## Calculated elastic constant C33 and formation energy of crystals of four elements

The elastic constant C33 and formation energy reported here for 6 crystals of four elements are calculated values. I obtained them with SevenNet-l3i5, as implemented in SevenNet, and list them in the table.

| crystal | C33 (GPa) | formation energy (eV/atom) |
|---|---|---|
| Li4In2SnPb (R-3m) | 46.2 | -0.304 |
| BaSrNF (R3m) | 83.2 | -1.827 |
| NaYPb2O6 (P4/mmm) | 203.1 | -1.438 |
| Hf2V2SiGe (P4mm) | 264.3 | -0.689 |
| LaTiAl2O6 (P4/mmm) | 318.7 | -2.779 |
| Na2TaNbO6 (P4/m) | 440.0 | -2.526 |

The formation energy and the elastic constant C33 broadly run against each other in this table. A higher formation energy usually comes with a lower elastic constant C33. An exception is Hf2V2SiGe: its formation energy of -0.689 eV/atom is higher than that of BaSrNF (-1.827 eV/atom), but its elastic constant C33 is higher, 264.3 GPa compared with 83.2 GPa. I find a mean elastic constant C33 of 320.6 GPa for the 3 crystals that contain oxygen, and of 131.2 GPa for the rest.